Calculations with TM, run in VASP, supplied the band gaps of the 6 crystals that contain scandium collected in the table below. These calculations started from structures already relaxed with r2SCAN+rVV10. The mean atomic mass listed in the table is not a result of the calculations. It follows directly from the chemical formula.

```
crystal          band gap (eV)  mean atomic mass (u)
Sc2GeTe4 (R3m)           0.000                    96
Sc2TeSe2 (R3m)           0.484                    75
Sc4Te2Se3S (Cm)          0.327                    70
Sc2TeSeS (Cm)            0.319                    66
Sc4Te2SeS3 (Cm)          0.323                    61
Sc2TeS2 (R3m)            0.155                    56
```

Of all the crystals listed, Sc2TeSe2 has the largest band gap, namely 0.484 eV, and Sc2GeTe4 the smallest, namely 0.000 eV. Knowing the mean atomic mass of a crystal here says little about its band gap, as the two do not follow each other in any clear way.